## Calculated work function and density of states near the Fermi level of films with (111) faces

Listed below are 6 films with (111) faces and their work function and density of states near the Fermi level, each computed in GPAW with WC. The crystal structures used here had previously been relaxed with PBEsol.

```
crystal,crystal structure,film,work function (eV),DOS within 0.2 eV of the Fermi level (states/eV per atom)
Ni3Bi2As4(111),–,"10 Å, Bi at the surface",4.013,0.640
PtSn2(111),–,"11 Å, Sn at the surface",4.212,0.412
VZn3(111),Cu3Au type,8.7 Å,4.403,1.048
NiAs2(111),–,"10 Å, As at the surface",4.793,0.435
Fe3Pt(111),Cu3Au type,8.5 Å,4.945,1.287
Pt(111),–,"14 Å, Pt at the surface",5.811,1.869
```

- The lowest density of states near the Fermi level was calculated for PtSn2(111), 0.412 states/eV per atom, whereas Pt(111) reaches the highest density of states near the Fermi level in the set, 1.869 states/eV per atom.
- A broad positive relation between density of states near the Fermi level and work function is observed: a higher density of states near the Fermi level mostly goes with a larger work function.
- A counterexample is Ni3Bi2As4(111), whose density of states near the Fermi level (0.640 states/eV per atom) is higher than that of PtSn2(111) (0.412 states/eV per atom) but whose work function (4.013 eV) is smaller than the value for PtSn2(111) (4.212 eV).
- For the subset of 3 crystals that contain platinum, the average density of states near the Fermi level amounts to 1.189 states/eV per atom, whereas the other crystals average 0.708 states/eV per atom.